Band gaps across crystals that contain gallium

The band gaps below were calculated for 11 crystals that contain gallium with revPBE, using GPAW 26.7.0. All crystal structures had been relaxed with another method, LDA, before these runs. Mean atomic mass is fixed by the formula and is not a result of the calculations.

\begin{tabular}{lrrr}
\hline
crystal & structure & band gap (eV) & mean atomic mass (u) \\
\hline
LiGaO2 & P4/mmm & 1.6 & 27 \\
GaGeSbSe4 & I-4m2 & 0.0 & 83 \\
Ga5SbTe5Se4 & Cm & 0.0 & 95 \\
GaInN2 & Pmc2\_1 & 0.7 & 53 \\
AlGaO3 & R32 & 4.5 & 29 \\
GaGeSbTe4 & I-4m2 & 0.0 & 111 \\
Ga7InP8 & P3m1 & 1.1 & 53 \\
Y6GaPbC2 & P4/mmm & 0.0 & 83 \\
LiGaO2 & R-3m & 4.6 & 27 \\
AlGaPN & P3m1 & 0.0 & 35 \\
GaIn3N4 & P6\_3mc & 0.3 & 59 \\
\hline
\end{tabular}

On the whole, the mean atomic mass is lower where the band gap is larger. GaIn3N4 and AlGaPN are an exception. With 0.3 eV against 0.0 eV, GaIn3N4 has the larger band gap, yet its mean atomic mass of 59 u is higher than the 35 u of AlGaPN.